A survey of volume per atom and density in crystals of space group Pmmm

Listed below are 10 crystals of space group Pmmm together with their volume per atom and density, as calculated with rev-vdW-DF2 in VASP 6.6.1. The mean atomic mass is not a result of the calculations. It follows directly from the chemical formula.

\begin{tabular}{lrrr}
\hline
crystal & volume per atom (Å³) & mean atomic mass (u) & density (g/cm³) \\
\hline
Sc3AlN4 & 10.69 & 27.23 & 4.23 \\
Al3Ni & 14.08 & 34.91 & 4.12 \\
Cu2SeCl2 & 23.18 & 55.39 & 3.97 \\
Cu2SBr2 & 25.06 & 63.79 & 4.23 \\
Cd3SnTeSe3 & 25.49 & 102.56 & 6.68 \\
Cu2SeBr2 & 26.16 & 73.17 & 4.65 \\
Cu2TeBr2 & 29.68 & 82.90 & 4.64 \\
Pb2TeS & 30.45 & 143.51 & 7.83 \\
Cu2SeI2 & 30.62 & 91.97 & 4.99 \\
Pb2TeSe & 31.86 & 155.24 & 8.09 \\
\hline
\end{tabular}

The volume per atom spans a range from 10.69 Å³ for Sc3AlN4 to 31.86 Å³ for Pb2TeSe. Crystals with a higher mean atomic mass mostly show a larger volume per atom too, even if a few do not follow this pattern. The tendency breaks down for Cd3SnTeSe3 and Cu2TeBr2: Cd3SnTeSe3 has the higher mean atomic mass of the two (102.56 u against 82.90 u), yet its volume per atom (25.49 Å³) is smaller than that of Cu2TeBr2 (29.68 Å³). A clear group trend appears in Cu2SeCl2 23.18 Å³, Cu2SeBr2 26.16 Å³, Cu2SeI2 30.62 Å³, where the volume per atom increases step by step as one element moves down its group.